For 9 crystals of space group P3m1, the effective electron mass and band gap were calculated with PBEsol using SIESTA. The results are collected in the following table.

| crystal | electron mass (mₑ) | band gap (eV) |
|---|---|---|
| Hf2Ge3SnO9 | 0.620 | 2.499 |
| LaY2AlO6 | 0.572 | 3.168 |
| ScAlInN3 | 0.514 | 1.611 |
| CdPbTeS | 0.370 | 0.641 |
| AlB2As2P | 0.358 | 0.652 |
| GaB2As2P | 0.327 | 0.661 |
| GePb2Te2S | 0.130 | 0.499 |
| CaZnCdSe3 | 0.125 | 1.088 |
| Cd5HgSeS5 | 0.087 | 0.625 |

Ordering the crystals by effective electron mass shows that the band gap mostly follows. Those with a larger effective electron mass usually have a larger band gap. The trend does not hold for all pairs. The effective electron mass of CdPbTeS is larger than that of CaZnCdSe3 (0.370 mₑ against 0.125 mₑ), but its band gap is smaller (0.641 eV against 1.088 eV). Among the entries, LaY2AlO6 has the largest band gap, at 3.168 eV, and GePb2Te2S has the smallest band gap, at 0.499 eV. The 3 crystals that contain sulfur have a mean band gap of 0.588 eV, compared with 1.613 eV for the remaining ones.